### Computed values for crystals that contain nitrogen: volume per atom, formation energy and density

I calculated the volume per atom, formation energy and density of 11 crystals that contain nitrogen with WC, using SIESTA 5.4.2, and put the results in the table below.

\begin{tabular}{lrrr}
\hline
crystal & volume per atom (Å³) & formation energy (eV/atom) & density (g/cm³) \\
\hline
Zr2Hf2TiN5 (R-3m) & 11.3 & -2.1719 & 9.697 \\
Zr2TiN3 (P-3m1) & 11.1 & -2.1600 & 6.799 \\
MgHfN2 (I4\_1/amd) & 11.1 & -1.8232 & 8.601 \\
Hf3Nb2SiN6 (P-3m1) & 10.7 & -1.5127 & 10.780 \\
ZrNb5N6 (Cmmm) & 10.9 & -1.5086 & 8.156 \\
HfNb7N8 (Cmmm) & 10.8 & -1.4724 & 9.049 \\
Sc4AlIn3N8 (Cm) & 11.5 & -1.3023 & 5.985 \\
TaW2N3 (P-62m) & 10.4 & -0.8447 & 15.787 \\
ZrGe2N4 (R3m) & 11.6 & -0.6322 & 5.979 \\
ZnGeN2 (I-42d) & 11.5 & -0.4810 & 6.019 \\
In2PN (P-4m2) & 20.5 & -0.0238 & 5.563 \\
\hline
\end{tabular}

I see a tendency for a higher density to come with a smaller volume per atom, with a few entries that don't follow it. It doesn't hold for every pair. For Zr2Hf2TiN5 I get a density of 9.697 g/cm³ and a volume per atom of 11.3 Å³, for ZrNb5N6 a density of 8.156 g/cm³ and a volume per atom of 10.9 Å³, so Zr2Hf2TiN5 has the higher density but its volume per atom is larger. The mean atomic mass explains it. For Zr2Hf2TiN5 it is 66 u, compared with 53 u for ZrNb5N6, and that more than makes up for the larger volume per atom of Zr2Hf2TiN5. TaW2N3 has the highest density in the table at 15.787 g/cm³, and In2PN has the lowest density at 5.563 g/cm³.